This table lists the electron affinity, minimum direct gap and surface energy of 17 films that contain phosphorus. All values were calculated with PBEsol in VASP.

<table>
<tr><th>crystal</th><th>crystal structure</th><th>film</th><th>electron affinity (eV)</th><th>minimum direct gap (eV)</th><th>surface energy (J/m²)</th></tr>
<tr><td>ZnGeP2(110)</td><td>I-42d</td><td>5.8 Å</td><td>5.23</td><td>0.34</td><td>0.900</td></tr>
<tr><td>BP(110)</td><td>zinc blende</td><td>6.4 Å</td><td>5.22</td><td>1.48</td><td>2.173</td></tr>
<tr><td>AlGa2AsP2(010)</td><td>Cm</td><td>5.9 Å</td><td>5.09</td><td>0.69</td><td>0.906</td></tr>
<tr><td>Al3Ga2P5(010)</td><td>Cm</td><td>7.7 Å</td><td>4.39</td><td>1.47</td><td>0.933</td></tr>
<tr><td>Al5As4P(11-20)</td><td>R3m</td><td>8.0 Å</td><td>4.38</td><td>1.35</td><td>0.821</td></tr>
<tr><td>Al6Sb3As2P(010)</td><td>Cm</td><td>12.5 Å</td><td>4.37</td><td>1.07</td><td>0.617</td></tr>
<tr><td>Ga4SbAsP2(11-20)</td><td>R3m</td><td>10.0 Å</td><td>4.30</td><td>0.82</td><td>0.612</td></tr>
<tr><td>Al3GaIn2As3P3(010)</td><td>Cm</td><td>18.2 Å</td><td>4.24</td><td>1.30</td><td>0.772</td></tr>
<tr><td>Ga3AsP2(010)</td><td>Cm</td><td>11.7 Å</td><td>4.21</td><td>1.51</td><td>0.771</td></tr>
<tr><td>AlGa3As3P(010)</td><td>Cm</td><td>7.9 Å</td><td>4.18</td><td>1.47</td><td>0.741</td></tr>
<tr><td>GaTlAsP(11-20)</td><td>P3m1</td><td>8.2 Å</td><td>4.12</td><td>0.97</td><td>0.338</td></tr>
<tr><td>Al5As2P3(11-20)</td><td>R3m</td><td>3.9 Å</td><td>3.83</td><td>2.16</td><td>0.735</td></tr>
<tr><td>Al4SbAs2P(11-20)</td><td>R3m</td><td>4.1 Å</td><td>3.80</td><td>1.91</td><td>0.605</td></tr>
<tr><td>AlGa4As3P2(11-20)</td><td>R3m</td><td>3.9 Å</td><td>3.77</td><td>1.85</td><td>0.617</td></tr>
<tr><td>GaIn2P3(100)</td><td>Imm2</td><td>4.0 Å</td><td>3.70</td><td>1.84</td><td>0.588</td></tr>
<tr><td>Al5AsP2N2(11-20)</td><td>R3m</td><td>3.6 Å</td><td>3.65</td><td>1.88</td><td>0.338</td></tr>
<tr><td>In3SbP2(11-20)</td><td>P3m1</td><td>4.3 Å</td><td>3.64</td><td>1.71</td><td>0.430</td></tr>
</table>

The minimum direct gap ranges from 0.34 eV for ZnGeP2(110) to 2.16 eV for Al5As2P3(11-20). The electron affinity and the minimum direct gap mostly move in opposite directions: a larger electron affinity usually comes with a smaller minimum direct gap. Compare BP(110) with GaTlAsP(11-20). Although BP(110) has the larger electron affinity (5.22 eV, against 4.12 eV), its minimum direct gap of 1.48 eV is larger than the 0.97 eV of GaTlAsP(11-20). ZnGeP2(110) and BP(110) have nearly the same electron affinity (5.23 eV and 5.22 eV) but clearly different minimum direct gaps: 0.34 eV and 1.48 eV.